**Films with (11-20) faces: work function and density of states near the Fermi level**

For 10 films with (11-20) faces, the work function and density of states near the Fermi level were calculated with PW91 using VASP, and the results are given below. Structural relaxation had been done earlier with PBEsol, and those structures were used as input.

```
crystal            crystal structure    film  work function (eV)  DOS within 0.2 eV of the Fermi level (states/eV per atom)
TaNbC2(11-20)                  P-6m2   7.6 Å                3.84                                                        0.4
SrSi2(11-20)                    R-3m   9.7 Å                3.23                                                        0.5
RhRu(11-20)                     R-3m   4.0 Å                4.50                                                        1.5
Nb2CN(11-20)                    P3m1   9.8 Å                3.85                                                        0.6
TaPbSe2(11-20)                 P-6m2   5.1 Å                4.46                                                        0.6
TiW2(11-20)                CdI2 type  11.1 Å                4.64                                                        1.1
Li4InAg2Bi(11-20)                R3m  11.6 Å                3.79                                                        0.3
NbN(11-20)                   WC type  10.3 Å                4.11                                                        0.5
MoP(11-20)                   WC type   9.6 Å                4.58                                                        0.9
TaN(11-20)                   WC type   8.8 Å                4.48                                                        0.5
```

As a tendency, the work function was larger for crystals with a higher density of states near the Fermi level. Against this tendency, the work function of Nb2CN(11-20) (3.85 eV) was smaller than that of TaN(11-20) (4.48 eV), even though its density of states near the Fermi level was higher (0.6 states/eV per atom against 0.5 states/eV per atom). The highest density of states near the Fermi level was found for RhRu(11-20), at 1.5 states/eV per atom. The lowest density of states near the Fermi level belonged to Li4InAg2Bi(11-20), at 0.3 states/eV per atom.